Calculated minimum direct gaps, crystals that contain zinc

The following table holds minimum direct gaps of 11 crystals that contain zinc, as computed with HSE06 in VASP. The structures come from an earlier relaxation with r2SCAN+rVV10, a different method from the one used here. We take the mean atomic mass from the formula, not from the calculations.

```
crystal     structure  minimum direct gap (eV)  mean atomic mass (u)
ZnSeO4         I4_1/a                     4.53                    35
Mg2ZnGe3O6         Pm                     2.62                    36
ZnMoO4         I4_1/a                     3.20                    38
Mg2ZnSn3O6         Pm                     2.15                    47
ZnWO4          I4_1/a                     3.60                    52
Zn2GeSn3O6       P4mm                     2.58                    55
ZnCdSnO3         P4mm                     1.39                    57
Zn2CdSn3O6       P4mm                     1.72                    58
ZnSn4S5        I4/mmm                     1.15                    70
ZnPbO2           P4mm                     2.07                    76
ZnCdPb2O4        P4mm                     2.56                    82
```

The minimum direct gap spans from 1.15 eV for ZnSn4S5 to 4.53 eV for ZnSeO4. The mean atomic mass and the minimum direct gap tend to move in opposite directions: a higher mean atomic mass usually comes with a smaller minimum direct gap.

Compare ZnCdPb2O4 with ZnCdSnO3: the mean atomic mass of ZnCdPb2O4 is higher (82 u against 57 u), and still its minimum direct gap is larger, at 2.56 eV against 1.39 eV. Among these crystals, 5 contain tin. Their minimum direct gap averages 1.80 eV, while the rest average 3.10 eV.